Below are 10 crystals of space group I4/mmm with their maximum zone-centre phonon frequency without LO shift, heat capacity at 300 K and elastic constant C13. All values are calculated: PBEsol, run in VASP.

| crystal | max. phonon at Γ, no LO shift (cm⁻¹) | isobaric heat capacity at 300 K (J/(K·mol of atoms)) | C13 (GPa) |
|---|---|---|---|
| Ba2Hg | 86.30 | 25.80 | 10 |
| Ca2As | 241.70 | 24.55 | 21 |
| SrRh2P2 | 379.64 | 23.54 | 66 |
| CaRu2Ge2 | 287.02 | 23.81 | 93 |
| YRu2P2 | 433.58 | 22.63 | 102 |
| Zr2TaC3 | 649.87 | 18.87 | 110 |
| Zr2TiN3 | 614.63 | 19.86 | 111 |
| Sc2GaN3 | 647.43 | 20.12 | 137 |
| LuNi2B2C | 1309.71 | 19.18 | 148 |
| Ni2Si | 416.13 | 22.29 | 171 |

Of all entries, Ba2Hg has the highest heat capacity at 300 K (25.80 J/(K·mol of atoms)) and Zr2TaC3 the lowest (18.87 J/(K·mol of atoms)). Where the heat capacity at 300 K is higher, the maximum zone-centre phonon frequency without LO shift is mostly lower. Compare YRu2P2 and Ni2Si. The heat capacity at 300 K of YRu2P2 is higher (22.63 J/(K·mol of atoms) against 22.29 J/(K·mol of atoms)), but its maximum zone-centre phonon frequency without LO shift, 433.58 cm⁻¹, is higher than that of Ni2Si, 416.13 cm⁻¹.